### The exciton binding energies of crystals of two elements

For 11 crystals of two elements, the exciton binding energies were calculated with HSE06+BSE, using VASP 6.6.1. The table collects the results. Before these calculations, all structures were relaxed with a different method, HSE06+D3. The column of mean atomic masses is derived from the formulas rather than computed.

| crystal | binding energy of the lowest direct exciton (eV) | mean atomic mass (u) |
|---|---|---|
| GeF4 (C2/c) | 3.938 | 30 |
| CS2 (rutile) | 2.849 | 25 |
| ZrS2 (CdI2 type) | 0.257 | 52 |
| Se2C (P4_2/mnm) | 2.222 | 57 |
| CO2 (Pbcn) | 4.556 | 15 |
| HgS (Pnma) | 0.367 | 116 |
| CS2 (Pbcn) | 2.845 | 25 |
| NiO2 (CdI2 type) | 0.484 | 30 |
| CO2 (Cmce) | 4.911 | 15 |
| Se2C (Pnma) | 2.245 | 57 |
| GeS2 (P2_1/c) | 0.947 | 46 |

CO2 (Cmce) has the largest exciton binding energy in the table, 4.911 eV, and ZrS2 has the smallest, at 0.257 eV. The mean atomic mass and the exciton binding energy tend to move in opposite directions: a higher mean atomic mass usually comes with a smaller exciton binding energy.

Se2C (Pnma) and NiO2 go against the tendency. With 57 u against 30 u, the mean atomic mass of Se2C (Pnma) is higher, while its exciton binding energy, 2.245 eV, is larger than that of NiO2, 0.484 eV. GeF4 and CS2 (Pbcn) also break the trend. The mean atomic mass of GeF4 is higher (30 u vs. 25 u), but its exciton binding energy is larger (3.938 eV vs. 2.845 eV).